Maximum shift of a host atom and outward shift of the neighbours for a set of silver vacancies

This table holds calculated maximum shift of a host atom and outward shift of the neighbours for 10 silver vacancies. The method is MACE-MPA-0, the program MACE.

| crystal | crystal structure | defect | max. shift of a host atom (Å) | mean outward shift of neighbours (Å) |
|---|---|---|---|---|
| Zr3Ag4Ge2 | P-62m | Ag vacancy (9-fold site), cell of 26 atoms | 0.469 | -0.22 |
| Ga2Ag2Te3S | C2 | Ag vacancy, cell of 31 atoms | 0.224 | -0.16 |
| Cu3AgBr4 | P-42m | Ag vacancy, −2% biaxial strain in the (001) plane, cell of 31 atoms | 0.160 | -0.16 |
| InAgSe2 | I-42d | Ag vacancy, cell of 31 atoms | 0.167 | -0.16 |
| SrAg2Ge2 | I4/mmm | Ag vacancy, cell of 24 atoms | 0.101 | -0.10 |
| Ag2Te | P2_1/c | Ag vacancy (10-fold site), cell of 23 atoms | 0.216 | -0.07 |
| Co3Ag3Sb2 | P4mm | Ag vacancy (next to 6 Ag, 2 Co and 4 Sb), cell of 31 atoms | 0.152 | -0.06 |
| AlAg | Pmmn | Ag vacancy, −1.2% biaxial strain in the (010) plane, cell of 31 atoms | 0.093 | -0.06 |
| AlAg6Sn | Pmm2 | Ag vacancy (site 3 of 4), cell of 31 atoms | 0.158 | -0.05 |
| CaAg | Cmcm | Ag vacancy, cell of 23 atoms | 0.080 | 0.00 |

Of all entries, the Ag vacancy in CaAg has the largest outward shift of the neighbours (0.00 Å) and the Ag vacancy in Zr3Ag4Ge2 the smallest (-0.22 Å). The maximum shift of a host atom mostly falls as the outward shift of the neighbours rises: a larger outward shift of the neighbours tends to mean a smaller maximum shift of a host atom. One exception is the Ag vacancy in Ag2Te. Its outward shift of the neighbours is larger than that of the Ag vacancy in Cu3AgBr4, -0.07 Å against -0.16 Å, but its maximum shift of a host atom is larger, 0.216 Å against 0.160 Å.